Here we collect calculated values of the minimum direct gap and mean nearest-neighbour distance for 9 crystals of two elements. Every value comes from PBEsol calculations run in VASP.

\begin{tabular}{lrrr}
\hline
crystal & structure & minimum direct gap (eV) & mean nearest-neighbour distance (Å) \\
\hline
Zn3P2 & P4\_2/nmc & 0.247 & 2.342 \\
PbS2 & Fd-3m & 0.293 & 2.674 \\
SiGe7 & Pmm2 & 0.344 & 2.427 \\
Na2Te3 & Cmce & 0.585 & 3.089 \\
ZnO & P6\_3/mmc & 0.942 & 1.975 \\
Mg3Sb2 & P-3m1 & 1.085 & 2.877 \\
KSe & P-62m & 1.202 & 2.859 \\
Ga2O3 & R-3c & 2.926 & 1.932 \\
CaCl2 & Pbcn & 5.641 & 2.713 \\
\hline
\end{tabular}

Across the table, the mean nearest-neighbour distance does not follow the minimum direct gap in any clear way. For the mean nearest-neighbour distance, the extremes are Na2Te3 (3.089 Å) and Ga2O3 (1.932 Å), the former being the largest and the latter the smallest.